## Crystals that contain tantalum: density, volume per atom and formation energy

This section treats 8 crystals that contain tantalum. The table gives their density, volume per atom and formation energy, each computed with r2SCAN+D3(BJ) in VASP.

```
crystal            density (g/cm³)  volume per atom (Å³)  formation energy (eV/atom)
TaNbS4 (P-3m1)                 5.7                  19.5                       -1.26
ScTaS6 (Pm)                    4.5                  19.4                       -1.21
Ti2TaReS8 (P2/m)               5.2                  19.0                       -1.18
Ta2MoSe4S2 (P3m1)              7.3                  21.3                       -0.91
TaW2SnS8 (P3m1)                6.6                  19.3                       -0.80
Hf2TaNbTe8 (C2/m)              8.0                  28.4                       -0.69
TaW3Se8 (Pmm2)                 9.0                  20.9                       -0.68
Ta2W2TeSe7 (Cm)                8.9                  21.9                       -0.68
```

The volume per atom spans a range from 19.0 Å³ for Ti2TaReS8 to 28.4 Å³ for Hf2TaNbTe8. The volume per atom and the density largely move together: where the volume per atom is larger, the density is usually higher too.

Hf2TaNbTe8 and TaW3Se8 depart from the trend. With a volume per atom of 28.4 Å³, Hf2TaNbTe8 exceeds TaW3Se8 (20.9 Å³), yet the density of Hf2TaNbTe8, 8.0 g/cm³, is lower than that of TaW3Se8, 9.0 g/cm³. A simple relation connects density with composition and structure. The mean atomic mass in u, divided by the volume per atom in Å³, gives the density once the result is multiplied by 1.6605 to convert it to g/cm³. For ScTaS6 the volume per atom is 19.4 Å³, for TaW2SnS8 it is 19.3 Å³, almost the same. The density, in contrast, differs clearly: 4.5 g/cm³ and 6.6 g/cm³.